For 6 crystals of four elements I calculated volume per atom and formation energy with r2SCAN. The runs were done in the unnamed code, and the results are in the table. The average atomic mass column is taken from the chemical formula, not computed.

| crystal | structure | mean atomic mass (u) | volume per atom (Å³) | formation energy (eV/atom) |
|---|---|---|---|---|
| Zn2Pb2Te3Se | Pmmm | 125.9 | 28.3 | -0.30 |
| MgZrInNi2 | Cmmm | 69.5 | 16.7 | -0.31 |
| MgCd4Te4Se | R3m | 106.3 | 33.6 | -0.69 |
| ScGeSe2I | I-4m2 | 80.5 | 30.4 | -0.90 |
| MgSnPbBr6 | P312 | 92.2 | 32.1 | -1.25 |
| Sr2NbPbO6 | P4/mmm | 57.1 | 14.7 | -2.49 |

Volume per atom ranges from 14.7 Å³ for Sr2NbPbO6 to 33.6 Å³ for MgCd4Te4Se. Sorting by mean atomic mass roughly sorts by volume per atom as well, with a higher mean atomic mass usually meaning a larger volume per atom. Zn2Pb2Te3Se and MgSnPbBr6 do not fit the tendency. The mean atomic mass of Zn2Pb2Te3Se is higher (125.9 u against 92.2 u), while its volume per atom is smaller (28.3 Å³ against 32.1 Å³). The 3 crystals that contain selenium have a mean volume per atom of 30.8 Å³, the rest a mean of 21.2 Å³.